This table holds 11 crystals that contain boron. Each row gives the degree of spin polarisation near the Fermi level, density and net spin moment per atom, calculated with PBE in VASP 6.6.1.

\begin{tabular}{lrrr}
\hline
crystal & degree of spin polarisation (\%) & density (g/cm³) & net moment per atom (μB) \\
\hline
MnFeW4B4 (P4/m) & 19.4 & 13.984 & 0.4 \\
CdFe4PbB4 (Cmmm) & 0.7 & 8.702 & 0.4 \\
MnFeMo4B4 (P4/m) & 17.9 & 8.479 & 0.4 \\
GdNi2B2C (I4/mmm) & 8.9 & 7.725 & 1.2 \\
NdCoNi2B4 (Pm) & 30.4 & 7.145 & 0.4 \\
Fe3CoB4 (Imm2) & 54.7 & 7.011 & 0.5 \\
LaNi2BO6 (R32) & 55.3 & 5.825 & 0.2 \\
FeBC (P-6m2) & 63.6 & 5.484 & 0.9 \\
Sc3FeBC3 (Cm) & 15.2 & 4.246 & 0.1 \\
CaCrB2O6 (R-3) & 100.0 & 3.344 & 0.2 \\
VMnB2S6 (R-3) & 100.0 & 3.134 & 0.6 \\
\hline
\end{tabular}

VMnB2S6 shows the lowest density, 3.134 g/cm³. MnFeW4B4 shows the highest, 13.984 g/cm³. The table shows a trend. The density is usually lower in crystals whose degree of spin polarisation near the Fermi level is higher. An exception is MnFeW4B4 against GdNi2B2C. Its degree of spin polarisation near the Fermi level is higher (19.4 % against 8.9 %), yet its density is higher (13.984 g/cm³ against 7.725 g/cm³).